## Copper-doped crystals that contain iron: change in volume per atom and distance to the site's neighbours

The table lists the change in volume per atom and distance to the site's neighbours of 14 copper-doped crystals that contain iron, calculated with PET-OMat-S in UPET.

\begin{tabular}{lrrrr}
\hline
crystal & crystal structure & defect & change in volume (\%) & mean distance to neighbours (Å) \\
\hline
LuFe2 & cubic Laves & Cu-doped, cell of 24 atoms & 0.91 & 2.5761 \\
FeNiSi4 & R-3m & Cu-doped, cell of 24 atoms & 0.78 & 2.3992 \\
Fe & bcc & Cu-doped, cell of 32 atoms & 0.52 & 2.4832 \\
NaFe4Sb12 & Im-3 & Cu-doped, cell of 34 atoms & 0.43 & 2.6744 \\
AlFe3 & Fm-3m & Cu-doped, cell of 32 atoms & 0.35 & 2.4843 \\
LiFeP & P4/nmm & Cu-doped, cell of 24 atoms & 0.30 & 2.3155 \\
Fe7Ni & Im-3m & Cu-doped, cell of 32 atoms & 0.15 & 2.4793 \\
FeNi & P4/mmm & Cu-doped, cell of 32 atoms & 0.12 & 2.5193 \\
ZrFe2 & cubic Laves & Cu-doped, cell of 24 atoms & -0.06 & 2.5119 \\
FeNi6Pt & Fm-3m & Cu-doped, cell of 32 atoms & -0.10 & 2.5604 \\
FeCo2Si & Heusler & Cu-doped, cell of 32 atoms & -0.37 & 2.4720 \\
MnFe2Si & Heusler & Cu-doped, cell of 32 atoms & -0.40 & 2.4407 \\
FeW3 & Fm-3m & Cu-doped, cell of 32 atoms & -0.83 & 2.5959 \\
MnAlFeAu & F-43m & Cu-doped, cell of 32 atoms & -1.57 & 2.5337 \\
\hline
\end{tabular}

When the crystals are ordered by distance to the site's neighbours, the values of the change in volume per atom show no clear trend. Of all entries, Cu-doped LuFe2 has the largest change in volume per atom, at 0.91 %, and Cu-doped MnAlFeAu the smallest, at -1.57 %.